We calculated the density and volume per atom of 12 crystals of three elements with CHGNet 0.3.0 in the chgnet package, and the results are listed below. We did not calculate the mean atomic mass. It is simply worked out from the chemical formula.

```
crystal,mean atomic mass (u),density (g/cm³),volume per atom (Å³)
AlGa2N3 (Immm),35,6.12,9.427
AlFe2O4 (spinel),29,4.59,10.482
VSnO4 (I4_1md),39,5.61,11.524
MgCuO2 (P3m1),30,4.19,11.866
In6WO12 (R-3),56,7.26,12.820
ReWO6 (Fm-3m),58,6.88,14.052
HfPbO3 (Pbam),87,10.06,14.314
LaNi2Si2 (I4/mmm),62,6.34,16.361
Rb2CoF6 (Fm-3m),38,3.58,17.730
Zr3HfS8 (R-3m),59,4.80,20.443
CrAgSe2 (R3m),79,6.16,21.420
Pb2SeS (R-3m),131,7.62,28.632
```

Looking down the density column, the largest value belongs to HfPbO3 (10.06 g/cm³) and the smallest to Rb2CoF6 (3.58 g/cm³). As a rule of thumb, the density tends to be higher where the mean atomic mass is higher. There are exceptions. Not every crystal fits, though. CrAgSe2 has a higher mean atomic mass than In6WO12 (79 u against 56 u), yet a lower density (6.16 g/cm³ against 7.26 g/cm³). Although the atoms of CrAgSe2 are heavier than those of In6WO12, CrAgSe2 is the less dense of the two. This is because each atom occupies more space, 21.420 Å³ compared with 12.820 Å³. Density is mean atomic mass over volume per atom, so the volume wins out here. Comparing Rb2CoF6 with AlFe2O4 gives a further exception. Although Rb2CoF6 has the higher mean atomic mass of the two (38 u versus 29 u), its density is lower: 3.58 g/cm³ for Rb2CoF6 and 4.59 g/cm³ for AlFe2O4. Rb2CoF6 is less dense than AlFe2O4 even though its atoms are heavier. The reason is that they take up more room: the volume per atom is 17.730 Å³ for Rb2CoF6 against 10.482 Å³ for AlFe2O4. Since density is the mean atomic mass divided by the volume per atom, the extra room more than makes up for the extra mass.